## A table of density and mean nearest-neighbour distance for crystals of space group P4/mmm

Consider the 16 crystals of space group P4/mmm in the table below, whose density and mean nearest-neighbour distance have been obtained from OFR2 calculations run in VASP. Note that the column for the mean atomic mass comes from the formula alone and not from the calculations.

| crystal | mean atomic mass (u) | density (g/cm³) | mean nearest-neighbour distance (Å) |
|---|---|---|---|
| TiAl5Cu | 35 | 3.8 | 2.552 |
| Zn3BN3 | 36 | 5.7 | 1.751 |
| SrCaO2 | 40 | 4.3 | 2.486 |
| KSrZr2O6 | 41 | 4.7 | 2.242 |
| TiAl5Rh | 41 | 4.3 | 2.569 |
| RbMg4As2P | 45 | 3.1 | 2.749 |
| Ga2PN | 46 | 5.8 | 2.362 |
| LuAl2BiO6 | 53 | 8.7 | 2.002 |
| TiAl5Ir | 54 | 5.6 | 2.578 |
| Cd3BN3 | 56 | 6.9 | 1.901 |
| MgZr2Ti | 64 | 5.0 | 2.997 |
| Zr2TiZn | 74 | 6.4 | 2.931 |
| Zr2TiIn | 86 | 6.9 | 3.024 |
| Fe2Ni2Ir5Si | 122 | 16.3 | 2.519 |
| PtRh | 149 | 17.3 | 2.725 |
| CdPt | 154 | 15.2 | 2.842 |

Of all the crystals in the table, PtRh has the highest density, 17.3 g/cm³, and RbMg4As2P the lowest, 3.1 g/cm³. There is a general tendency for the density to be higher in crystals whose mean atomic mass is higher, even if not every pair follows it. A case that runs against it is RbMg4As2P, whose mean atomic mass of 45 u exceeds the 36 u of Zn3BN3, while its density of 3.1 g/cm³ is lower than the value for Zn3BN3, 5.7 g/cm³. One might expect RbMg4As2P, with its heavier atoms, to be the denser crystal. Its atoms, however, occupy more space, with a volume per atom of 24.60 Å³ compared with 10.35 Å³ for Zn3BN3. Density is the mean atomic mass divided by the volume per atom, and here the larger volume wins, so RbMg4As2P is the less dense. The same kind of reversal occurs for MgZr2Ti relative to Ga2PN. Here MgZr2Ti is the crystal with the higher mean atomic mass, 64 u as opposed to 46 u, while its density turns out to be lower than that of Ga2PN (5.0 g/cm³ against 5.8 g/cm³). Why is MgZr2Ti less dense than Ga2PN when its atoms are heavier? The answer is the room those atoms take up. With a volume per atom of 21.12 Å³, against 13.25 Å³ for Ga2PN, the denominator in mean atomic mass over volume per atom grows by more than the numerator, and the density of MgZr2Ti comes out lower.